Calculated values: distance to the site's neighbours and change in volume per atom of point defects in crystals that contain germanium

For 10 point defects in crystals that contain germanium, the table gives the distance to the site's neighbours and change in volume per atom as calculated with r2SCAN in VASP 6.6.1.

```
crystal     crystal structure                      defect  mean distance to neighbours (Å)  change in volume (%)
Si3Ge3N8                  P-6                     12.5% O                           1.9332                  3.63
ZrGeO4                 Pmn2_1  Bi-doped, cell of 24 atoms                           2.1937                  2.34
Si5GeC4                    Cm  As-doped, cell of 30 atoms                           2.2913                  5.11
Si2Ge                    P3m1  Al-doped, cell of 24 atoms                           2.4342                  1.19
Si2Ge2SnC                P3m1                      25% Ga                           2.4380                  0.83
SiGe3                    P3m1  Al-doped, cell of 36 atoms                           2.4502                  0.41
Ge                   P6_3/mmc                    12.5% In                           2.6400                  5.71
Pd2SiGe                Pmn2_1                    12.5% In                           2.7648                  1.10
ZnCu2GeSe4              I-42m                      25% Pb                           2.8742                 10.89
Hf2Ge                  I4/mcm  Nb-doped, cell of 24 atoms                           3.1752                 −0.84
```

No clear relation between distance to the site's neighbours and change in volume per atom appears in these data. Of all entries, Nb-doped Hf2Ge has the largest distance to the site's neighbours and Si3Ge3N8 with 12.5% O the smallest distance to the site's neighbours, with 3.1752 Å and 1.9332 Å.